### Computed bulk modulus, Debye temperature and volume per atom for crystals that contain arsenic

The bulk modulus, Debye temperature and volume per atom reported here for 11 crystals that contain arsenic are calculated values. I obtained them with PET-OMAD-S, as implemented in UPET, and list them in the table. The mean atomic mass is given for reference and comes from the chemical formula, not from any calculation.

| crystal | bulk modulus (GPa) | elastic Debye temperature (K) | volume per atom (Å³) | mean atomic mass (u) |
|---|---|---|---|---|
| Zr4AsN3 (Pm-3m) | 189 | 522.2 | 14.04 | 60 |
| Ga6As5N (P31m) | 75 | 330.1 | 20.30 | 67 |
| AlGa5As6 (Cm) | 66 | 312.2 | 22.76 | 69 |
| LaSc3As4 (Pm-3m) | 67 | 301.5 | 22.49 | 72 |
| Al2In2As3P (Pmm2) | 63 | 291.7 | 24.70 | 67 |
| Al2GaSb2As (P3m1) | 54 | 280.7 | 26.79 | 74 |
| GaIn5As2P4 (P1) | 62 | 274.8 | 25.33 | 76 |
| Sr3Zn6SbAs5 (P31m) | 56 | 273.8 | 22.57 | 77 |
| Al2In2Sb3As (R3m) | 48 | 227.0 | 30.15 | 90 |
| Ag6AsPS8 (Pm) | 52 | 211.8 | 21.18 | 63 |
| K2As4S7 (C2/c) | 19 | 206.9 | 24.39 | 46 |

Of the crystals in the table, Zr4AsN3 has the highest Debye temperature, 522.2 K, and K2As4S7 has the lowest, 206.9 K. I observe a general tendency for the bulk modulus to be higher in crystals whose Debye temperature is higher, with some exceptions. The trend breaks down for AlGa5As6 relative to LaSc3As4. Its Debye temperature is higher, at 312.2 K against 301.5 K, but its bulk modulus is lower, at 66 GPa against 67 GPa.

These calculations leave open whether each crystal can be made. Some of the structures exist only on paper.